Calculated values of the mean nearest-neighbour distance, density of states near the Fermi level and density are presented for 11 crystals of three elements. The calculations were carried out with Quantum ESPRESSO 7.5 at the PBEsol level.

| crystal | structure | mean nearest-neighbour distance (Å) | DOS within 0.2 eV of the Fermi level (states/eV per atom) | density (g/cm³) |
|---|---|---|---|---|
| Li2CuAs | Heusler | 2.5633 | 0.302 | 4.878 |
| TiPdSi2 | Pmmm | 2.6442 | 0.468 | 6.318 |
| ZrTiN2 | Pmmn | 2.1481 | 0.373 | 6.544 |
| TaNbSi2 | Pmm2 | 2.6452 | 0.383 | 8.762 |
| Ta3Pt5W2 | P4/mmm | 2.7585 | 0.693 | 20.172 |
| AlCo2Ag | Heusler | 2.5332 | 1.295 | 8.384 |
| BaAl2Si2 | I4/mmm | 2.7190 | 0.252 | 3.850 |
| RbHgH3 | cubic perovskite | 2.2281 | 0.125 | 6.888 |
| NbMo3N4 | P-3m1 | 2.1660 | 0.457 | 9.104 |
| NiAgRu2 | R-3m | 2.5559 | 1.316 | 11.361 |
| HfTiC | R3m | 2.1569 | 0.575 | 9.168 |

Values of the mean nearest-neighbour distance range from 2.1481 Å for ZrTiN2 to 2.7585 Å for Ta3Pt5W2. No clear relationship between the mean nearest-neighbour distance and the density emerges from this table.